Using PySCF 2.15.1 and PBE, we calculated the effective electron mass and band gap for 13 crystals that contain oxygen, and the table shows the results. The crystal structures were relaxed beforehand with PBEsol, a different method from the one used for these values.

| crystal | structure | electron mass (mₑ) | band gap (eV) |
|---|---|---|---|
| ZrGeO4 | P4/nbm | 0.983 | 3.5 |
| BaZr2PbO6 | Pmm2 | 0.649 | 3.4 |
| TiO2 | P3_121 | 1.144 | 3.3 |
| YInH6O6 | P-6 | 0.383 | 3.1 |
| Ca2TiSnO6 | Pmm2 | 1.530 | 2.7 |
| BaSrHfTiO6 | F-43m | 0.619 | 2.5 |
| Zr2SiGeO8 | Pm | 0.502 | 2.3 |
| LuAl2BiO6 | Fm-3m | 0.235 | 2.2 |
| SnO2 | P3_121 | 0.331 | 1.8 |
| SrTiO3 | cubic perovskite | 0.543 | 1.8 |
| LuScAl2O6 | Fm-3m | 0.649 | 1.8 |
| ZrGeO4 | Cmmm | 0.363 | 1.3 |
| SiGeSn2O8 | Cmmm | 0.215 | 1.3 |

Crystals with a larger effective electron mass tend to have a larger band gap as well, though not in every case. Compare LuScAl2O6 with YInH6O6. LuScAl2O6 has a larger effective electron mass, 0.649 mₑ against 0.383 mₑ, and still its band gap, at 1.8 eV, is smaller than that of YInH6O6, at 3.1 eV.